Each row gives formation energy, elastic constant C33, Debye temperature and Poisson's ratio for one of 9 crystals that contain gallium. The numbers were calculated with PBE, using GPAW 26.7.0.

| crystal | structure | formation energy (eV/atom) | C33 (GPa) | elastic Debye temperature (K) | Poisson's ratio |
|---|---|---|---|---|---|
| GaBSbAs | R3m | 0.06 | 178 | 377.66 | 0.21 |
| GaB2P3 | P3m1 | -0.16 | 304 | 658.90 | 0.21 |
| GaSb | wurtzite | -0.16 | 102 | 246.83 | 0.24 |
| Ga3As2P | P3m1 | -0.36 | 140 | 350.33 | 0.24 |
| Ga2BP3 | P3m1 | -0.17 | 225 | 499.81 | 0.24 |
| Ga2AsP | R3m | -0.37 | 145 | 365.68 | 0.24 |
| Al2GaSb2As | P3m1 | -0.24 | 107 | 293.95 | 0.25 |
| GaTlTe2 | I4/mcm | -0.37 | 58 | 136.93 | 0.27 |
| Ga2CoRu | P4/mmm | -0.27 | 292 | 426.37 | 0.30 |

A higher elastic constant C33 mostly goes with a higher Debye temperature here. Ga2CoRu breaks the pattern when set beside Ga2BP3. Its elastic constant C33 is higher (292 GPa against 225 GPa). Its Debye temperature, however, is lower (426.37 K against 499.81 K). Of all entries, GaB2P3 has the highest Debye temperature, 658.90 K. GaTlTe2 has the lowest one, 136.93 K.